### Density, volume per atom and band gap of crystals of three elements

The table lists the density, volume per atom and band gap of 10 crystals of three elements, as calculated with HSE06 in VASP.

| crystal | density (g/cm³) | volume per atom (Å³) | band gap (eV) |
|---|---|---|---|
| Cd4Te3Se (Cm) | 5.6 | 33.7 | 1.30 |
| ScAuSe2 (R-3m) | 6.3 | 26.4 | 1.79 |
| Pb3TeSe2 (P2/m) | 8.1 | 31.1 | 0.61 |
| Ge4Te3Se (Cm) | 5.9 | 26.5 | 0.62 |
| SiSn3O8 (P3) | 3.2 | 21.9 | 4.24 |
| Si3SnO8 (P3) | 2.6 | 17.7 | 5.49 |
| CsNO3 (R3m) | 3.0 | 21.7 | 5.27 |
| CuScO2 (R-3m) | 4.5 | 12.9 | 3.66 |
| NbCu3S4 (I-42m) | 4.5 | 19.1 | 1.29 |
| ZrSnO4 (P-4m2) | 6.7 | 11.4 | 3.47 |

- Crystals with a larger band gap tend to have a lower density.
- An exception is found for ZrSnO4 and NbCu3S4: the band gap of ZrSnO4 is larger (3.47 eV against 1.29 eV), yet its density is higher (6.7 g/cm³ against 4.5 g/cm³).
- The band gap of Si3SnO8, 5.49 eV, is the largest value in the table. At the other end, 0.61 eV is obtained for Pb3TeSe2.